Here are 7 indium-doped crystals that contain oxygen. For each one we give the substitution energy, maximum gap near the Fermi level, change in volume per atom and maximum atomic spin moment, calculated with r2SCAN+rVV10 in the unnamed plane-wave code.

| crystal | crystal structure | defect | substitution energy (eV) | max. gap near the Fermi level (eV) | change in volume (%) | max. spin moment of an atom (μB) |
|---|---|---|---|---|---|---|
| SrSnB2O6 | R-3 | In-doped, cell of 40 atoms | 2.5 | 4.4 | 1.15 | 0.061 |
| Mg2SiO4 | spinel | In-doped, cell of 56 atoms | 6.2 | 4.1 | 2.53 | 0.220 |
| Sr2SnO4 | Cmce | In-doped, cell of 28 atoms | 2.7 | 3.6 | 1.06 | 0.226 |
| TiZnO3 | R3c | In-doped, cell of 40 atoms | 1.2 | 3.1 | 1.39 | 0.128 |
| Ti3PbO7 | P2_1/m | In-doped, cell of 44 atoms | 0.7 | 2.3 | −0.90 | 0.131 |
| SrLu2O4 | Cmcm | In-doped, cell of 28 atoms | 4.8 | 1.5 | 0.01 | 0.193 |
| MoO3 | P2_1/m | In-doped, cell of 32 atoms | 7.4 | 1.0 | 0.69 | 1.518 |

- In most cases a larger maximum atomic spin moment goes with a higher substitution energy.
- The tendency does not always hold. For In-doped Ti3PbO7 the maximum atomic spin moment is 0.131 μB, for In-doped SrSnB2O6 it is 0.061 μB. The substitution energy of In-doped Ti3PbO7 is 0.7 eV, which is lower than the 2.5 eV of In-doped SrSnB2O6.
- In-doped MoO3 has the largest maximum atomic spin moment in the table, at 1.518 μB. In-doped SrSnB2O6 has the smallest maximum atomic spin moment, at 0.061 μB.

A note on the defects: they carry no charge, and their energies assume atoms are exchanged with the pure elements.